Elastic constant C33, longitudinal speed of sound, transverse speed of sound and Young's modulus across crystals of space group P4/nmm

For 15 crystals of space group P4/nmm, elastic constant C33, longitudinal speed of sound, transverse speed of sound and Young's modulus were calculated with PET-OMat-S, using UPET 0.3.1. The results are tabulated below.

```
crystal	C33 (GPa)	longitudinal speed of sound (km/s)	transverse speed of sound (km/s)	Young's modulus (GPa)
MnZnGe	224.0	4.927	2.650	131.1
YClO	66.0	4.963	2.573	79.0
NaGdInHg	50.9	2.829	1.538	47.9
ZrAgGe2	130.4	4.556	2.499	124.8
NbSiP	374.3	7.608	4.449	269.3
KLiSe	35.3	3.964	2.331	37.3
LiBeSb	55.0	3.833	2.074	47.2
ZrSiS	201.1	7.179	4.331	222.8
LaFeBiO	95.5	3.594	1.593	57.5
KNaTe	27.1	3.129	1.781	23.4
HfSiS	207.9	5.693	3.438	226.5
InFe2Co4Ge	206.9	5.325	2.633	164.1
KMgBi	27.9	2.836	1.655	29.5
CaMnPb	61.4	3.376	1.938	60.1
LaAuSb2	77.4	3.304	1.776	74.3
```

As a rule, the elastic constant C33 is higher in crystals whose Young's modulus is higher. Compare YClO and LaFeBiO: Young's modulus is 79.0 GPa and 57.5 GPa, elastic constant C33 is 66.0 GPa and 95.5 GPa. So YClO has the higher Young's modulus but the lower elastic constant C33. At the top of the elastic constant C33 range is NbSiP with 374.3 GPa. At the bottom is KNaTe with 27.1 GPa.

These calculations do not show whether every one of these crystals can be made. Some exist only on paper.